**Crystals of space group Cmmm that contain oxygen compared by minimum direct gap, lattice parameter c, mean nearest-neighbour distance and effective electron mass**

The table lists the minimum direct gap, lattice parameter c, mean nearest-neighbour distance and effective electron mass of 7 crystals of space group Cmmm that contain oxygen, calculated with AM05 in SIESTA 5.4.2.

| crystal | minimum direct gap (eV) | c (Å) | mean nearest-neighbour distance (Å) | electron mass (mₑ) |
|---|---|---|---|---|
| Sr3ZnO4 | 2.0 | 3.4435 | 2.38 | 0.29 |
| Ca3ZnO4 | 3.1 | 3.3001 | 2.30 | 0.34 |
| HfSnO4 | 1.9 | 3.2199 | 2.08 | 0.31 |
| SnSiO4 | 1.6 | 2.9872 | 1.85 | 0.26 |
| ZrSiO4 | 1.3 | 2.9664 | 1.86 | 0.56 |
| HfSiO4 | 1.7 | 2.9540 | 1.85 | 0.51 |
| TiSiO4 | 1.0 | 2.7936 | 1.83 | 0.81 |

The largest mean nearest-neighbour distance belongs to Sr3ZnO4, at 2.38 Å, and the smallest mean nearest-neighbour distance to TiSiO4, at 1.83 Å. Where the mean nearest-neighbour distance is larger, the lattice parameter c tends to be larger as well. The tendency does not hold for ZrSiO4 against SnSiO4. With a mean nearest-neighbour distance of 1.86 Å against 1.85 Å, ZrSiO4 still has a lattice parameter c of 2.9664 Å, which is smaller than the 2.9872 Å of SnSiO4. Across TiSiO4 1.83 Å, ZrSiO4 1.86 Å, HfSiO4 1.85 Å, where one element moves down its group, the mean nearest-neighbour distance shows no steady trend.